### Table of density and volume per atom for crystals of space group R-3m

Below are density and volume per atom for 12 crystals of space group R-3m. They come from calculations with PBE, carried out in VASP 6.6.1. Unlike the other columns, the mean atomic mass is taken from the formula rather than calculated.

| crystal | density (g/cm³) | volume per atom (Å³) | mean atomic mass (u) |
|---|---|---|---|
| Na2Al | 1.5 | 26.8 | 24.32 |
| MgB2 | 2.3 | 11.1 | 15.31 |
| Mg5Se | 2.4 | 22.8 | 33.42 |
| Sr2C | 3.2 | 32.9 | 62.42 |
| Sc3BP2 | 3.3 | 17.3 | 34.60 |
| Ga2S | 4.8 | 19.8 | 57.17 |
| Zr2Si | 5.4 | 21.7 | 70.18 |
| SrLuS2 | 5.9 | 23.1 | 81.68 |
| LuAg3O3 | 7.8 | 16.7 | 78.08 |
| PdGe2 | 8.0 | 17.4 | 83.89 |
| SmTa3Cl2 | 8.6 | 24.4 | 127.35 |
| AlAu | 10.6 | 17.6 | 111.98 |

The volume per atom is largest for Sr2C, with 32.9 Å³, and smallest for MgB2, with 11.1 Å³. Sorting by volume per atom does not bring the densities into any recognisable order. Density is the mean atomic mass divided by the volume per atom. With the mass in u and the volume in Å³, multiplying by 1.6605 gives the density in g/cm³. Although Sc3BP2 and PdGe2 share nearly the same volume per atom (17.3 Å³, 17.4 Å³), they differ clearly in density (3.3 g/cm³, 8.0 g/cm³).